This table covers 10 antimony-doped crystals. For each crystal it gives the change in volume per atom, substitution energy and distance to the site's neighbours. The values come from calculations with PET-OMAD-S in UPET 0.3.1.

| crystal | crystal structure | defect | change in volume (%) | substitution energy (eV) | mean distance to neighbours (Å) |
|---|---|---|---|---|---|
| CsBi2 | cubic Laves | Sb-doped, cell of 24 atoms | −0.711 | 0.07 | 3.365 |
| CdPbTeSe | R3m | Sb-doped, cell of 28 atoms | −0.337 | 1.11 | 3.040 |
| Mg5CdTe6 | C2 | Sb-doped, cell of 36 atoms | 1.125 | 1.74 | 3.031 |
| Ti2SiGe | P2/m | Sb-doped, +1.5% biaxial strain in the (001) plane, cell of 24 atoms | 1.664 | 0.59 | 2.900 |
| Pb2SeS | R-3m | Sb-doped, +1.5% biaxial strain in the (0001) plane, cell of 28 atoms | −0.873 | 0.97 | 2.853 |
| Ge | P6_3/mmc | Sb-doped, cell of 32 atoms | 2.063 | 0.63 | 2.634 |
| SiGe | R3m | Sb-doped, cell of 42 atoms | 1.242 | 0.86 | 2.600 |
| ZnS | zinc blende | Sb-doped, cell of 32 atoms | 2.628 | 3.10 | 2.506 |
| CoNi3Si8 | Pmmm | Sb-doped, cell of 24 atoms | 4.095 | 1.98 | 2.446 |
| Nb8N5 | Cmmm | Sb-doped, cell of 26 atoms | 2.236 | 4.66 | 2.339 |

Crystals with a larger distance to the site's neighbours mostly have a lower substitution energy. An exception is Sb-doped CdPbTeSe. Its distance to the site's neighbours of 3.040 Å is larger than the 2.634 Å of Sb-doped Ge. Its substitution energy of 1.11 eV is higher than the 0.63 eV of Sb-doped Ge. The mean substitution energy is 0.69 eV for the 3 crystals that contain germanium. It is 1.95 eV for the others. The highest substitution energy in the table belongs to Sb-doped Nb8N5, at 4.66 eV. The lowest belongs to Sb-doped CsBi2, at 0.07 eV.

Defects are treated as neutral. The reference for exchanged atoms is the pure elements.